For 9 crystals that contain boron, the table reports the density and volume per atom as calculated with PBE in VASP. The formula of each crystal fixes its mean atomic mass, so this column is not a calculated result.

```
crystal,density (g/cm³),volume per atom (Å³),mean atomic mass (u)
HfBO (P6_3/mmc),6.61,17.2,68
B5As2 (P-6m2),3.51,13.8,29
BO2 (P1),2.21,10.7,14
SrB (rock salt),3.09,26.5,49
W5B (P6/mmm),16.67,15.4,155
Be3B (P-6m2),2.08,7.6,9
TiB4 (Cmmm),3.63,8.3,18
WBO4 (P4/mmm),8.27,8.7,43
B3C (Pm-3n),2.88,6.4,11
```

The volume per atom ranges from 6.4 Å³ for B3C to 26.5 Å³ for SrB. In most pairs of crystals, the one with the higher mean atomic mass also has the larger volume per atom. One exception involves W5B and SrB. The mean atomic mass of W5B (155 u) exceeds that of SrB (49 u), while its volume per atom (15.4 Å³) is smaller than that of SrB (26.5 Å³).